**Calculated mean nearest-neighbour distance, density, formation energy and effective electron mass for crystals that contain zirconium**

Below are 8 crystals that contain zirconium with their mean nearest-neighbour distance, density, formation energy and effective electron mass. Each value was calculated in the unnamed code with r2SCAN.

| crystal | structure | mean nearest-neighbour distance (Å) | density (g/cm³) | formation energy (eV/atom) | electron mass (mₑ) |
|---|---|---|---|---|---|
| KLaZr2O6 | P4/mmm | 2.23 | 5.37 | −3.483 | 0.61 |
| ZrS2 | Pnma | 2.66 | 4.74 | −1.675 | 0.81 |
| ZrHfPb2O6 | Fm-3m | 2.24 | 9.09 | −2.691 | 0.29 |
| BaSc2ZrO6 | R32 | 2.06 | 5.21 | −3.474 | 0.74 |
| ZrSi5C6 | P3m1 | 1.91 | 3.73 | −0.228 | 0.83 |
| ZrCdN2 | P3m1 | 2.19 | 6.92 | −0.926 | 0.28 |
| ZrTiO4 | P2_1/c | 1.97 | 4.85 | −3.480 | 1.02 |
| BaZr2SnO6 | Pmm2 | 2.15 | 6.01 | −3.104 | 0.85 |

Among these crystals, the formation energy of ZrSi5C6 is highest, at −0.228 eV/atom. The formation energy of KLaZr2O6 is lowest, at −3.483 eV/atom. Knowing the formation energy of a crystal here does not help predict its effective electron mass. A similar formation energy does not mean a similar effective electron mass. KLaZr2O6 and ZrTiO4 have −3.483 eV/atom and −3.480 eV/atom, but 0.61 mₑ and 1.02 mₑ.